# Table of density of states near the Fermi level and mean nearest-neighbour distance for films that contain mercury

What follows are calculated density of states near the Fermi level and mean nearest-neighbour distance for 12 films that contain mercury. I did the calculations in Quantum ESPRESSO 7.5 at the PBEsol level.

```
crystal            crystal structure                     film  DOS within 0.2 eV of the Fermi level (states/eV per atom)  mean nearest-neighbour distance (Å)
Ca3TlHg(100)                       –   8 Å, Tl at the surface                                                       0.98                               3.1365
Zn2Hg3(101)                        –  12 Å, Zn at the surface                                                       0.27                               2.9108
Ca3Hg2(100)                   P4/mbm                   16.7 Å                                                       0.71                               3.1418
NaHg(001)                       Cmcm                    7.7 Å                                                       0.35                               3.0420
CdNiHg2Pb2(11-20)               R-3m                    7.0 Å                                                       0.48                               2.6765
HgTe(100)                      I-4m2                   11.8 Å                                                       0.32                               2.9946
InHg2(100)                    I4/mmm                    7.3 Å                                                       0.49                               3.0349
MgHgS2(110)                   P4/mmm                    5.3 Å                                                       0.19                               2.5921
ZnBeHg2(001)                    P2_1                    6.3 Å                                                       0.48                               2.3963
Cd2Hg3(101)                        –  12 Å, Cd at the surface                                                       0.31                               3.0669
BaHgPb(001)                     C2/m                   12.2 Å                                                       0.49                               3.1755
Cd4HgO5(001)                    I4/m                    4.7 Å                                                       0.21                               2.3312
```

I see a general trend: a higher density of states near the Fermi level usually comes with a larger mean nearest-neighbour distance. One case that goes against this is CdNiHg2Pb2(11-20) and Cd2Hg3(101): CdNiHg2Pb2(11-20) has the higher density of states near the Fermi level of the two (0.48 states/eV per atom against 0.31 states/eV per atom), yet its mean nearest-neighbour distance of 2.6765 Å is smaller than the 3.0669 Å of Cd2Hg3(101). BaHgPb(001) comes out on top in mean nearest-neighbour distance at 3.1755 Å, while Cd4HgO5(001) sits at the bottom with 2.3312 Å.